## Table of maximum shift of a host atom and defect formation energy for phosphorus interstitials in crystals that contain phosphorus

This exercise uses calculated data for 8 phosphorus interstitials in crystals that contain phosphorus. The table gives maximum shift of a host atom and defect formation energy, obtained with MACE-MPA-0 in MACE.

| crystal | crystal structure | defect | max. shift of a host atom (Å) | defect formation energy (eV) |
|---|---|---|---|---|
| CsMn2P2 | I4/mmm | P interstitial, cell of 26 atoms | 2.537 | 0.77 |
| Na4HgP2 | R-3m | P interstitial, cell of 29 atoms | 2.038 | 1.04 |
| GaIn3As2P2 | Pm | P interstitial, cell of 33 atoms | 1.119 | 1.22 |
| Ga4As3P | Amm2 | P interstitial, cell of 33 atoms | 1.069 | 2.41 |
| Ga7As3P4 | R3 | P interstitial, cell of 43 atoms | 1.057 | 2.66 |
| Al3InP4 | P-43m | P interstitial, cell of 33 atoms | 1.037 | 2.75 |
| RuP2 | Pnnm | P interstitial, cell of 25 atoms | 0.385 | 3.90 |
| Ir2P | antifluorite | P interstitial, cell of 25 atoms | 0.130 | 2.82 |

Of all the crystals, the P interstitial in CsMn2P2 has the largest maximum shift of a host atom, with 2.537 Å. At the other end stands the P interstitial in Ir2P, with 0.130 Å. There is a general trend between the defect formation energy and the maximum shift of a host atom. It is not strict, but a higher defect formation energy mostly means a smaller maximum shift of a host atom. An example against the trend is the P interstitial in RuP2 compared with the P interstitial in Ir2P. With 3.90 eV against 2.82 eV, the P interstitial in RuP2 has the higher defect formation energy. Its maximum shift of a host atom, however, is larger: 0.385 Å against 0.130 Å.